# Crystals of space group P3m1: bulk modulus, Poisson's ratio and Young's modulus

Below are 8 crystals of space group P3m1 with their bulk modulus, Poisson's ratio and Young's modulus. Each value was computed in UPET at the PET-OMat-S level.

| crystal | bulk modulus (GPa) | Poisson's ratio | Young's modulus (GPa) |
|---|---|---|---|
| AlNiPt | 172.1 | 0.3451 | 159.96 |
| MnZn2CdO4 | 108.5 | 0.3659 | 87.26 |
| AlCoAg2 | 103.7 | 0.3468 | 95.30 |
| AlTlAsP | 55.7 | 0.2901 | 70.11 |
| Mg2Cd4Se3S3 | 48.8 | 0.3500 | 43.92 |
| Al2GaIn3Sb6 | 41.4 | 0.2814 | 54.33 |
| InCuSnBi | 38.5 | 0.3930 | 24.75 |
| MgCdHgTe3 | 34.1 | 0.3342 | 33.91 |

The bulk modulus spans from 34.1 GPa for MgCdHgTe3 to 172.1 GPa for AlNiPt. A higher bulk modulus usually goes with a higher Young's modulus in this table. The trend fails for MnZn2CdO4 against AlCoAg2. Bulk modulus: 108.5 GPa and 103.7 GPa. Young's modulus: 87.26 GPa and 95.30 GPa. The Young's modulus of MnZn2CdO4 is lower despite the higher bulk modulus.